Calculated formation energy, volume per atom and density for crystals that contain silicon

Listed below are the formation energy, volume per atom and density of 13 crystals that contain silicon, as calculated with LDA in SIESTA. Keep in mind that the mean atomic mass comes from the chemical formula, not from the calculations.

```
crystal	structure	mean atomic mass (u)	formation energy (eV/atom)	volume per atom (Å³)	density (g/cm³)
Si2Te	Cmcm	61.26	0.0404	24.84	4.1
Ti3NbSi8	C222	38.43	-0.6811	13.70	4.7
Ca4SiI2Br2	P-42m	66.89	-1.3667	36.04	3.1
Si6Ge5C	P31m	45.31	0.0805	18.70	4.0
Al3Si	P6_3/mmc	27.26	0.1013	15.34	3.0
Si4GeC	Imm2	32.83	0.3004	16.78	3.2
TiV2Si6	C222	35.36	-0.6206	12.67	4.6
Ru2SiGe	Pmn2_1	75.71	-0.3704	13.73	9.2
TaSiGe	P4mm	93.89	-0.3571	14.86	10.5
ZrNb3Si4	Pmm2	60.29	-0.4431	15.77	6.3
Si3Ge3P8	Pm	39.28	0.1607	20.68	3.2
Mn2ReSi	Heusler	81.04	-0.2439	11.43	11.8
Nb5SiC6	P31m	47.06	-0.2435	12.33	6.3
```

In most cases, the crystal with the higher density has the smaller volume per atom. This does not hold for Si2Te and Al3Si. The density of Si2Te is higher (4.1 g/cm³ against 3.0 g/cm³), but its volume per atom of 24.84 Å³ is larger than the 15.34 Å³ of Al3Si.

For Si2Te the volume per atom is larger than for Al3Si, yet the density is higher. The mean atomic mass explains this: 61.26 u for Si2Te against 27.26 u for Al3Si. Density is mass over volume per atom, so the heavier atoms win. Ca4SiI2Br2 has the largest volume per atom of all entries (36.04 Å³), while Mn2ReSi has the smallest (11.43 Å³).

The volumes here come from LDA, which usually gives them slightly smaller than measured. The densities are therefore slightly too high.